**Calculated densities of states near the Fermi level of crystals that contain germanium**

We calculated the densities of states near the Fermi level of 7 crystals that contain germanium with PW91, using SIESTA. The values are collected below. The geometries used here were relaxed with PBE in a separate step. Only the mean atomic mass is not a calculated value. It is derived from the formula.

<table>
<tr><th>crystal</th><th>structure</th><th>DOS within 0.2 eV of the Fermi level (states/eV per atom)</th><th>mean atomic mass (u)</th></tr>
<tr><td>RhGe</td><td>Pnma</td><td>0.50</td><td>88</td></tr>
<tr><td>WSiGe</td><td>Cmcm</td><td>0.18</td><td>95</td></tr>
<tr><td>Ni4Si3Ge</td><td>R3</td><td>0.36</td><td>49</td></tr>
<tr><td>Ni2SiGe</td><td>P2_1/m</td><td>0.29</td><td>55</td></tr>
<tr><td>Ge2SnPb3C2</td><td>P3m1</td><td>0.22</td><td>114</td></tr>
<tr><td>ZrPtGe2</td><td>Pmn2_1</td><td>0.40</td><td>108</td></tr>
<tr><td>GePb2</td><td>I-4m2</td><td>0.31</td><td>162</td></tr>
</table>

Across the table the density of states near the Fermi level ranges from 0.18 states/eV per atom for WSiGe to 0.50 states/eV per atom for RhGe. The mean atomic mass and the density of states near the Fermi level show no clear relation in this table.